Minimum direct gap and surface energy across films that contain oxygen

Using GPAW with PBE, we obtained the minimum direct gap and surface energy of 18 films that contain oxygen, listed in the table below.

```
crystal,crystal structure,film,minimum direct gap (eV),surface energy (J/m²)
Bi2TeO2(101),I4/mmm,11.5 Å,0.74,0.359
Mg3ZnO4(010),C2/m,7.6 Å,1.32,1.924
MgSn2O3(010),P2_1/m,6.0 Å,1.73,0.478
SnPbO2(110),Imma,5.9 Å,1.74,0.502
Ti2N2O(010),Cmc2_1,12.1 Å,1.95,1.313
GeO2(001),P4_32_12,7.3 Å,1.97,1.413
ZrTiO4(001),P2/c,7.7 Å,2.47,0.970
NbInO4(001),P2/c,7.8 Å,2.53,1.127
HfTiO4(100),Pmma,5.9 Å,2.56,0.810
TiZnO3(11-20),R3c,7.7 Å,2.71,0.968
Mg5ZnO6(10-10),P31m,14.9 Å,2.77,1.322
TiO2(110),I4_1/amd,5.4 Å,2.84,0.881
Na2TaNbO6(11-20),R-3,11.1 Å,2.84,0.828
SnSiO4(100),I-4,8.0 Å,3.07,0.424
ZrHfO4(010),Pc,15.2 Å,3.47,1.694
MgO(0001),P6_3/mmc,6.3 Å,3.56,0.784
CaZrO3(100),Pnma,8.7 Å,3.77,1.163
RbClO3(11-20),R3m,9.1 Å,5.22,0.111
```

We find no clear link between the surface energy and the minimum direct gap for this set of crystals.